The work function and density of states near the Fermi level shown here for 14 films with (110) faces were not measured but calculated, with optB86b-vdW as implemented in VASP 6.6.1. The crystal structures had been relaxed beforehand with PBE.

\begin{tabular}{lrrrr}
\hline
crystal & crystal structure & film & work function (eV) & DOS within 0.2 eV of the Fermi level (states/eV per atom) \\
\hline
AlFe(110) & CsCl type & 6.1 Å & 4.9 & 1.309 \\
TiPd(110) & Pmma & 9.6 Å & 4.3 & 1.235 \\
Fe3Ni5Ru2(110) & – & 9 Å, Ru at the surface & 5.0 & 1.170 \\
ScCu(110) & CsCl type & 9.2 Å & 3.7 & 0.995 \\
Mo(110) & bcc & 8.9 Å & 4.8 & 0.980 \\
ScRu(110) & CsCl type & 18.2 Å & 4.3 & 0.952 \\
Mn2Fe3Ni5(110) & – & 9 Å, Mn at the surface & 4.6 & 0.908 \\
W(110) & – & 11 Å, W at the surface & 5.0 & 0.696 \\
WSiGe(110) & I4mm & 13.9 Å & 4.5 & 0.579 \\
ZrC(110) & rock salt & 5.0 Å & 3.7 & 0.535 \\
AlNi(110) & CsCl type & 10.2 Å & 4.9 & 0.501 \\
Al2NiCu(110) & P4/mmm & 8.3 Å & 4.8 & 0.379 \\
AlRh(110) & CsCl type & 12.7 Å & 5.1 & 0.325 \\
ZnRuB4(110) & Pmm2 & 9.8 Å & 4.5 & 0.253 \\
\hline
\end{tabular}

The highest density of states near the Fermi level in the table was found for AlFe(110) (1.309 states/eV per atom), the lowest for ZnRuB4(110) (0.253 states/eV per atom). For these crystals, the density of states near the Fermi level was not a useful guide to the work function, as the two showed no clear relation.